### Calculated densities of states near the Fermi level of crystals of space group P3m1

We calculated the densities of states near the Fermi level of 17 crystals of space group P3m1 with optB86b-vdW, using VASP, and list them in the following table. The geometries come from a prior relaxation with PBE+D3(BJ). The listed mean atomic mass derives from composition alone, not from the calculations.

| crystal | mean atomic mass (u) | DOS within 0.2 eV of the Fermi level (states/eV per atom) |
|---|---|---|
| Nb2SeS3 | 60.2 | 0.89 |
| NbReSe2S2 | 83.5 | 0.76 |
| Ir2TeSe3 | 124.8 | 0.72 |
| NbWTe2S2 | 99.3 | 0.65 |
| TaWTe2Se2 | 129.7 | 0.55 |
| Pt2TeSe3 | 125.8 | 0.52 |
| ReSnSeS3 | 80.0 | 0.50 |
| NbWSe3S | 91.0 | 0.49 |
| ReMoSe2S2 | 84.0 | 0.48 |
| V2Se3S | 61.8 | 0.47 |
| Zr3Te5S | 104.9 | 0.31 |
| VWTe2Se2 | 108.0 | 0.30 |
| NbSn2Se2S4 | 68.5 | 0.28 |
| ZrTeSe | 99.3 | 0.26 |
| MoSnSe2S2 | 72.8 | 0.26 |
| GeSeS | 61.2 | 0.22 |
| Hf2TeS3 | 96.8 | 0.21 |

No clear trend connects mean atomic mass with density of states near the Fermi level in this set. Averaged over the 5 crystals that contain niobium, the density of states near the Fermi level is 0.61 states/eV per atom, against 0.40 states/eV per atom for the rest. For NbReSe2S2 and ReMoSe2S2, the mean atomic mass is almost the same, 83.5 u and 84.0 u, whereas the density of states near the Fermi level is clearly different, 0.76 states/eV per atom and 0.48 states/eV per atom.